We calculated effective electron mass, band gap and formation energy for 7 crystals of space group Imm2 that contain nitrogen with PBE, using CP2K 2026.2, and put the results in the table below. The mean atomic mass follows directly from the chemical formula, so no calculation was needed for it. Measured band gaps are usually larger than those calculated with PBE.

```json
[
  {"crystal": "Hf3Si3N8", "electron mass (mₑ)": 0.47, "band gap (eV)": 1.3, "mean atomic mass (u)": 52.3, "formation energy (eV/atom)": -1.133},
  {"crystal": "LuYGaN3", "electron mass (mₑ)": 0.33, "band gap (eV)": 1.0, "mean atomic mass (u)": 62.6, "formation energy (eV/atom)": -1.110},
  {"crystal": "YAlGaN3", "electron mass (mₑ)": 0.18, "band gap (eV)": 1.4, "mean atomic mass (u)": 37.9, "formation energy (eV/atom)": -0.849},
  {"crystal": "Zr3Ge3N8", "electron mass (mₑ)": 0.25, "band gap (eV)": 0.7, "mean atomic mass (u)": 43.1, "formation energy (eV/atom)": -0.620},
  {"crystal": "B3PN2", "electron mass (mₑ)": 0.33, "band gap (eV)": 0.8, "mean atomic mass (u)": 15.2, "formation energy (eV/atom)": -0.518},
  {"crystal": "AlGa2P2N", "electron mass (mₑ)": 0.10, "band gap (eV)": 0.4, "mean atomic mass (u)": 40.4, "formation energy (eV/atom)": -0.444},
  {"crystal": "Ge3Sn3N8", "electron mass (mₑ)": 0.09, "band gap (eV)": 0.3, "mean atomic mass (u)": 49.0, "formation energy (eV/atom)": 0.282}
]
```

Crystals with a larger band gap mostly have a lower formation energy. YAlGaN3 and Hf3Si3N8 don't follow the trend. The band gap of YAlGaN3 is 1.4 eV, that of Hf3Si3N8 1.3 eV, yet YAlGaN3 has the higher formation energy: -0.849 eV/atom against -1.133 eV/atom. YAlGaN3 has the largest band gap here, 1.4 eV. At the other end is Ge3Sn3N8, with 0.3 eV.